### Results: formation energy and band gap of crystals that contain chlorine

This section reports the formation energy and band gap of 12 crystals that contain chlorine. The values were calculated with GPAW 26.7.0, using PBEsol. The mean atomic mass in the table is not a calculated result but follows from the chemical formula.

| crystal | structure | mean atomic mass (u) | formation energy (eV/atom) | band gap (eV) |
|---|---|---|---|---|
| CsGeI2Cl | Pmmm | 99 | −1.11 | 1.659 |
| LiAuCl2 | Amm2 | 69 | −0.79 | 0.000 |
| Na3YCl6 | R-3 | 37 | −2.06 | 5.297 |
| SnPbSbCl | Amm2 | 121 | −0.27 | 0.000 |
| Cs2BrCl | R-3m | 95 | −1.97 | 4.518 |
| Cu5Br2Cl3 | Immm | 58 | −0.24 | 0.236 |
| MgCdAsCl | P-6m2 | 62 | −0.67 | 0.000 |
| Cs2Pb2Br5Cl | I4/mmm | 112 | −1.44 | 1.392 |
| Cs2AuCl4 | I4/mmm | 86 | −1.33 | 0.000 |
| MnBiS2Cl | C2/m | 73 | −0.62 | 0.191 |
| CsSrBr2Cl | Pm | 83 | −2.21 | 4.376 |
| Rb2CaSnBrCl5 | Amm2 | 59 | −1.83 | 2.419 |

In general, the formation energy is lower where the band gap is larger. A counterexample is Cu5Br2Cl3, whose band gap (0.236 eV) is larger than that of LiAuCl2 (0.000 eV) but whose formation energy (−0.24 eV/atom) is higher than the value for LiAuCl2 (−0.79 eV/atom). A mean formation energy of −1.61 eV/atom is obtained for the 5 crystals that contain caesium, compared with −0.93 eV/atom for the others.